**Crystals that contain aluminium compared by elastic constant C44, elastic constant C12, density and shear modulus**

We calculated the elastic constant C44, elastic constant C12, density and shear modulus of 9 crystals that contain aluminium with PET-OMat-S. The calculations used UPET 0.3.1. The table gives the results.

```
crystal,structure,C44 (GPa),C12 (GPa),density (g/cm³),shear modulus (GPa)
AlGa7Sb8,P-4m2,37.44,15.8,5.14,29.6
AlGaIn2As4,P3m1,25.84,36.7,4.88,29.7
AlIn5P6,P3m1,29.08,39.9,4.28,32.9
TaCrAl10,P312,85.87,45.6,4.46,73.4
MgMn6Al3As3,P-6m2,54.75,86.4,5.86,70.8
AlNi,R-3m,56.67,94.2,5.67,52.8
TiTaAl3Co3,P-4m2,78.91,128.5,7.37,58.3
Al3BN4,P-43m,212.17,143.8,3.26,164.2
AlRu3W3Si2,P-62m,91.17,168.1,11.98,91.3
```

Elastic constant C44 and shear modulus mostly rise together. A higher elastic constant C44 usually comes with a higher shear modulus. AlGa7Sb8 and AlGaIn2As4 go against this trend. The elastic constant C44 of AlGa7Sb8 is higher (37.44 GPa against 25.84 GPa). Yet its shear modulus is lower: 29.6 GPa against 29.7 GPa. The highest shear modulus in the table belongs to Al3BN4 (164.2 GPa). The lowest shear modulus belongs to AlGa7Sb8 (29.6 GPa).